**Calculated elastic constant C12, Young's modulus and mean nearest-neighbour distance of crystals that contain gallium**

This table holds 14 crystals that contain gallium. For each one it gives the elastic constant C12, Young's modulus and mean nearest-neighbour distance, as calculated with PBEsol in the unnamed plane-wave code.

```
crystal,C12 (GPa),Young's modulus (GPa),mean nearest-neighbour distance (Å)
VGaC2 (P3m1),215,94.3,1.9414
AlGa3O6 (R3),173,277.1,1.9071
LuGa2InO6 (P-3m1),139,204.3,1.9903
Al5GaN6 (P3m1),135,292.7,1.8993
LaYGa2O6 (P4/mmm),127,272.4,2.0629
Al3GaIn2N6 (P3m1),113,215.7,1.9360
AlGa2Co2 (P-3m1),108,197.6,2.3990
GaIn3N4 (P3m1),106,157.1,2.0722
ZnGaAu (half-Heusler),93,30.4,2.6063
GaB3As4 (P3m1),73,189.8,2.1145
ThGa12 (Fm-3m),58,59.4,2.4509
Ga6As5P (P3m1),46,110.1,2.4229
Al2GaInSb4 (R3m),32,67.9,2.6750
MnGaInTe4 (I-4),26,39.5,2.6696
```

Of all crystals here, Al2GaInSb4 has the largest mean nearest-neighbour distance. Its value is 2.6750 Å. The smallest mean nearest-neighbour distance belongs to Al5GaN6, with 1.8993 Å. The table shows a trend. When the mean nearest-neighbour distance is larger, the elastic constant C12 is mostly lower.

Among the departures from this tendency is VGaC2. Its mean nearest-neighbour distance of 1.9414 Å exceeds the 1.8993 Å of Al5GaN6, whereas its elastic constant C12 (215 GPa) is higher than the 135 GPa found for Al5GaN6. The mean nearest-neighbour distance is almost equal for VGaC2 (1.9414 Å) and Al3GaIn2N6 (1.9360 Å). The elastic constant C12 is not: 215 GPa for VGaC2, 113 GPa for Al3GaIn2N6.